**Calculated net spin moment per atom and mean nearest-neighbour distance, crystals that contain nickel**

The table below lists the net spin moment per atom and mean nearest-neighbour distance of 9 crystals that contain nickel, all calculated with SCAN+rVV10 in VASP.

```
crystal	structure	net moment per atom (μB)	mean nearest-neighbour distance (Å)
FeCo2Ni	P2/m	1.761	2.454
FeNi	P4/mmm	1.740	2.485
FeNiPd2	P2/m	1.169	2.597
FeNiPt2	P2/m	1.157	2.601
NiO	CsCl type	1.000	2.233
NiO	rock salt	1.000	2.083
Ti2FeNiO6	R3	0.600	1.916
Hf2FeNiO6	R3	0.600	2.023
NiO	R-3m	0.000	2.075
```

In most cases, a crystal with a larger mean nearest-neighbour distance also showed a larger net spin moment per atom. Against this tendency, the net spin moment per atom of FeNiPt2 (1.157 μB) was smaller than that of FeCo2Ni (1.761 μB), even though FeNiPt2 had the larger mean nearest-neighbour distance (2.601 Å against 2.454 Å). Mean net spin moment per atom: 0.640 μB for the 5 crystals that contain oxygen, 1.457 μB for the others.